## Volume per atom and minimum direct gap of crystals of three elements

The following table contains calculated values of the volume per atom and minimum direct gap for 14 crystals of three elements. The calculations were carried out in the unnamed code with r2SCAN.

```
crystal            volume per atom (Å³)  minimum direct gap (eV)
TiFe2Sn (Heusler)                  13.4                    0.418
AgIO4 (I4_1/a)                     14.2                    0.747
Ag2GeS3 (Cc)                       22.2                    0.878
Y2Sc3N5 (Immm)                     12.7                    0.944
NaNbSe3 (R3c)                      25.0                    1.014
LiBiO3 (R-3c)                      11.9                    1.143
TiSiC2 (Cm)                        11.7                    1.231
SrSnS3 (Pnma)                      23.0                    1.412
MgMoN2 (P6_3/mmc)                   9.6                    1.787
Al2Ga3P5 (Imm2)                    20.4                    1.912
CaLa2Se4 (I-42d)                   26.6                    2.244
SnSiO4 (Cmmm)                       9.9                    3.023
SrHfO3 (Pnma)                      13.7                    4.784
KClO3 (P2_1/m)                     17.0                    5.954
```

The smallest volume per atom is obtained for MgMoN2, with 9.6 Å³, and the largest for CaLa2Se4, with 26.6 Å³. The values of the volume per atom and of the minimum direct gap show no evident relation to each other in this table.